This brief covers 11 crystals that contain hydrogen. Their mean nearest-neighbour distance and density, as listed in the table, were calculated with MACE-MPA-0 in MACE. Mean atomic mass is included as a quantity fixed by the formula, independent of the calculations.

| crystal | mean nearest-neighbour distance (Å) | density (g/cm³) | mean atomic mass (u) |
|---|---|---|---|
| AlHO2 (R3m) | 1.3658 | 3.10 | 15 |
| Sr3CaAs2H2 (Fmmm) | 2.6585 | 3.75 | 57 |
| AlCuH4 (Cmmm) | 1.7963 | 3.11 | 16 |
| BaLiH3 (cubic perovskite) | 2.1625 | 3.84 | 29 |
| Cd2SiH2O5 (Imm2) | 1.5162 | 3.82 | 33 |
| K2SnH6O6 (R-3) | 1.3086 | 2.92 | 20 |
| VCrH (Cm) | 1.8119 | 6.36 | 35 |
| CeLu2H9 (P-3m1) | 2.1532 | 8.26 | 42 |
| NaH2N (I-4) | 1.3975 | 1.27 | 10 |
| SrMg2FeH8 (P-3m1) | 1.7803 | 2.89 | 17 |
| Ca4AlGa3Si4H4 (P3m1) | 2.0899 | 3.14 | 32 |

As a rule, though not without exception, the crystals with a larger mean nearest-neighbour distance also show a higher mean atomic mass. The tendency does not hold for BaLiH3 and VCrH. Although BaLiH3 has a larger mean nearest-neighbour distance (2.1625 Å, against 1.8119 Å for VCrH), its mean atomic mass of 29 u is lower than the 35 u of VCrH. AlCuH4 and Cd2SiH2O5 also do not follow the trend. The mean nearest-neighbour distance is larger for AlCuH4 (1.7963 Å) than for Cd2SiH2O5 (1.5162 Å), while the mean atomic mass of AlCuH4 (16 u) is lower than that of Cd2SiH2O5 (33 u). Although their mean nearest-neighbour distance is almost equal, at 1.7963 Å for AlCuH4 and 1.8119 Å for VCrH, the two differ markedly in mean atomic mass: 16 u against 35 u.